For this part of the report we calculated the band gaps of 9 crystals that contain oxygen using revPBE in GPAW, and the results are collected in the table. The structures we used were relaxed beforehand with a different method, PBE. Unlike the other columns, the mean atomic mass is taken from the formula and not from the calculations.

| crystal | structure | mean atomic mass (u) | band gap (eV) |
|---|---|---|---|
| CaMgSO | Pmmm | 28.1 | 0.61 |
| NaNbO2 | P-3m1 | 37.0 | 0.00 |
| Sr3Ti2SnO9 | P-3m1 | 41.4 | 2.55 |
| V2WMoO8 | P1 | 42.5 | 0.00 |
| Zr2HfTiO8 | Pmm2 | 44.7 | 2.33 |
| HfTiO4 | P2/c | 48.4 | 2.72 |
| Ba2TaRuO6 | P4/mmm | 65.3 | 0.00 |
| Sr2TaBiO6 | P4/mmm | 66.1 | 0.00 |
| HfO2 | rutile | 70.2 | 3.99 |

For the 3 crystals in the table that contain hafnium, the mean band gap comes to 3.01 eV. For all the others it is 0.53 eV. Knowing the mean atomic mass of a crystal in this table does not tell us much about its band gap.